**Computed density, formation energy and volume per atom of crystals of two elements**

We calculated the density, formation energy and volume per atom of 9 crystals of two elements with SevenNet-l3i5. The calculations were run in SevenNet, and the results are collected in the table below.

| crystal | density (g/cm³) | formation energy (eV/atom) | volume per atom (Å³) |
|---|---|---|---|
| SiGe (P-6m2) | 3.80 | 0.031 | 21.98 |
| AlMo2 (fluorite) | 6.57 | 0.649 | 18.44 |
| NbMo3 (Cmmm) | 9.64 | −0.075 | 16.40 |
| NbAl2 (P6/mmm) | 4.98 | −0.333 | 16.33 |
| TiAl (CsCl type) | 3.85 | −0.328 | 16.15 |
| CoSe (NiAs type) | 7.85 | −0.164 | 14.59 |
| AlIr7 (I4/mmm) | 19.77 | −0.225 | 14.41 |
| Ge3N4 (P31c) | 5.09 | −0.091 | 12.76 |
| Cu5As (R32) | 8.59 | 0.049 | 12.65 |

Knowing the volume per atom of a crystal here tells one little about its formation energy. The highest formation energy in the table belongs to AlMo2 (0.649 eV/atom). The lowest formation energy belongs to NbAl2 (−0.333 eV/atom).